Table of volume per atom, density, formation energy and band gap for crystals that contain calcium

This table summarises the volume per atom, density, formation energy and band gap of 6 crystals that contain calcium. Each value comes from an MS-B86bl calculation run in VASP.

| crystal | structure | volume per atom (Å³) | density (g/cm³) | formation energy (eV/atom) | band gap (eV) |
|---|---|---|---|---|---|
| SrCaTi2O6 | R3 | 13.05 | 4.07 | -3.0075 | 3.883 |
| CaTiO3 | R-3 | 12.54 | 3.60 | -3.0405 | 3.958 |
| CaSiAs2 | I-42d | 24.86 | 3.64 | -0.5845 | 1.257 |
| Ca3SeS2 | P-3m1 | 25.07 | 2.91 | -2.1265 | 2.695 |
| CaBr2 | fluorite | 31.83 | 3.48 | -1.9875 | 4.600 |
| SrCaO2 | P4/mmm | 16.22 | 4.09 | -2.6866 | 3.769 |

In terms of volume per atom, the extremes are CaBr2 (31.83 Å³) and CaTiO3 (12.54 Å³). Crystals with a higher formation energy generally have a larger volume per atom as well, although the trend is not without exceptions. The tendency does not hold for CaSiAs2 and Ca3SeS2. The formation energy is -0.5845 eV/atom for CaSiAs2 and -2.1265 eV/atom for Ca3SeS2, while the volume per atom is 24.86 Å³ and 25.07 Å³ respectively, so the volume per atom of CaSiAs2 is smaller.